Calculated band gaps for crystals of space group I-4

This table gives 14 crystals of space group I-4 with their band gaps, calculated in VASP with HSE06. Geometries come from an earlier relaxation with r2SCAN. The mean atomic mass column comes from the formula, not from the calculations.

```
crystal,mean atomic mass (u),band gap (eV)
ZrCuAgHgS4,73.9,1.613
MgZnSn2As4,78.3,0.958
CuAgHgSnTe4,125.1,0.272
YAlIn2N4,50.2,2.239
YScV2O8,30.3,4.060
InAgAuBSe4,93.3,1.059
Zn4BeSe5,66.5,2.887
ZrHf2TiO8,52.0,5.099
Cu2AgAsS4,54.8,0.925
MgAlGaSe4,62.4,3.344
MgZnSiGeP4,39.3,2.090
BAsO4,25.0,6.715
Cu2ZnSnS4,54.9,1.346
InCuGeSe4,81.0,1.743
```

Crystals with a larger band gap mostly have a lower mean atomic mass, with some exceptions. Compare InCuGeSe4 and Cu2AgAsS4. InCuGeSe4 has a larger band gap (1.743 eV vs 0.925 eV), but its mean atomic mass is higher: 81.0 u vs 54.8 u. The 3 crystals that contain oxygen have a mean band gap of 5.291 eV, the rest 1.680 eV.